Films with (100) faces and their calculated surface energy, mean nearest-neighbour distance and minimum direct gap

Calculations with VASP at the PBEsol level supply the surface energy, mean nearest-neighbour distance and minimum direct gap of the 16 films with (100) faces assembled in the table.

```json
[
  {"crystal": "In5BiSb4(100)", "crystal structure": "Imm2", "film": "9.3 Å", "surface energy (J/m²)": 0.4, "mean nearest-neighbour distance (Å)": 2.824, "minimum direct gap (eV)": 0.6},
  {"crystal": "K3Na2Cl5(100)", "crystal structure": "Immm", "film": "4.2 Å", "surface energy (J/m²)": 0.2, "mean nearest-neighbour distance (Å)": 2.774, "minimum direct gap (eV)": 4.8},
  {"crystal": "PbSnS2(100)", "crystal structure": "C2/m", "film": "20.6 Å", "surface energy (J/m²)": 0.4, "mean nearest-neighbour distance (Å)": 2.691, "minimum direct gap (eV)": 0.4},
  {"crystal": "Ga2InSb3(100)", "crystal structure": "I-4m2", "film": "8.8 Å", "surface energy (J/m²)": 0.5, "mean nearest-neighbour distance (Å)": 2.677, "minimum direct gap (eV)": 0.5},
  {"crystal": "In5SbAs4(100)", "crystal structure": "I-4m2", "film": "6.6 Å", "surface energy (J/m²)": 0.5, "mean nearest-neighbour distance (Å)": 2.658, "minimum direct gap (eV)": 0.7},
  {"crystal": "AlGa4Sb5(100)", "crystal structure": "Imm2", "film": "4.3 Å", "surface energy (J/m²)": 0.5, "mean nearest-neighbour distance (Å)": 2.607, "minimum direct gap (eV)": 1.2},
  {"crystal": "Hg5TeSe2S2(100)", "crystal structure": "Imm2", "film": "6.5 Å", "surface energy (J/m²)": 0.2, "mean nearest-neighbour distance (Å)": 2.580, "minimum direct gap (eV)": 0.5},
  {"crystal": "Ga5As2P3(100)", "crystal structure": "C2", "film": "17.5 Å", "surface energy (J/m²)": 1.1, "mean nearest-neighbour distance (Å)": 2.395, "minimum direct gap (eV)": 1.2},
  {"crystal": "AlGa2AsP2(100)", "crystal structure": "I-4m2", "film": "5.9 Å", "surface energy (J/m²)": 0.9, "mean nearest-neighbour distance (Å)": 2.364, "minimum direct gap (eV)": 0.7},
  {"crystal": "LiCuBr2(100)", "crystal structure": "Pmn2_1", "film": "4.0 Å", "surface energy (J/m²)": 0.1, "mean nearest-neighbour distance (Å)": 2.364, "minimum direct gap (eV)": 2.6},
  {"crystal": "YTaO4(100)", "crystal structure": "P2_1", "film": "15.3 Å", "surface energy (J/m²)": 1.2, "mean nearest-neighbour distance (Å)": 2.012, "minimum direct gap (eV)": 2.9},
  {"crystal": "HfWO4(100)", "crystal structure": "P2_1", "film": "9.8 Å", "surface energy (J/m²)": 1.3, "mean nearest-neighbour distance (Å)": 2.002, "minimum direct gap (eV)": 0.4},
  {"crystal": "Sr2MgWO6(100)", "crystal structure": "I4/m", "film": "5.6 Å", "surface energy (J/m²)": 1.2, "mean nearest-neighbour distance (Å)": 1.951, "minimum direct gap (eV)": 2.7},
  {"crystal": "ScTaO4(100)", "crystal structure": "I-4m2", "film": "5.9 Å", "surface energy (J/m²)": 1.0, "mean nearest-neighbour distance (Å)": 1.931, "minimum direct gap (eV)": 2.4},
  {"crystal": "RuPbO4(100)", "crystal structure": "P-42_1m", "film": "4.7 Å", "surface energy (J/m²)": 0.5, "mean nearest-neighbour distance (Å)": 1.876, "minimum direct gap (eV)": 0.3},
  {"crystal": "NbPO5(100)", "crystal structure": "P4/nmm", "film": "12.9 Å", "surface energy (J/m²)": 1.2, "mean nearest-neighbour distance (Å)": 1.606, "minimum direct gap (eV)": 2.6}
]
```

Across the table, the surface energy and the minimum direct gap appear largely unrelated. The minimum direct gap spans the range from 0.3 eV for RuPbO4(100) to 4.8 eV for K3Na2Cl5(100).